# Crystals of space group Pmc2_1 that contain arsenic: computed band gap, lattice parameter c and lattice parameter b

The table summarizes the band gap, lattice parameter c and lattice parameter b computed for 8 crystals of space group Pmc2_1 that contain arsenic, using the PBEsol method as implemented in Quantum ESPRESSO. With PBEsol, band gaps are generally underestimated relative to measurement.

| crystal | band gap (eV) | c (Å) | b (Å) |
|---|---|---|---|
| CsRbAs2O4 | 3.716 | 7.956 | 7.5674 |
| GaInAsP | 0.487 | 6.669 | 7.0482 |
| GaAlAs2 | 0.979 | 6.580 | 6.9172 |
| Al2AsP | 1.550 | 6.458 | 6.8094 |
| AlGaAsP | 1.010 | 6.457 | 6.7874 |
| CrRuAs2 | 0.000 | 5.596 | 6.1367 |
| CrFeAs2 | 0.000 | 5.512 | 6.0449 |
| Mn2AsP | 0.000 | 5.272 | 5.9011 |

Crystals with a larger lattice parameter b tend to show a larger band gap as well. This tendency is not followed by GaInAsP and Al2AsP. Although the lattice parameter b of GaInAsP is larger (7.0482 Å against 6.8094 Å), its band gap of 0.487 eV is smaller than the 1.550 eV of Al2AsP.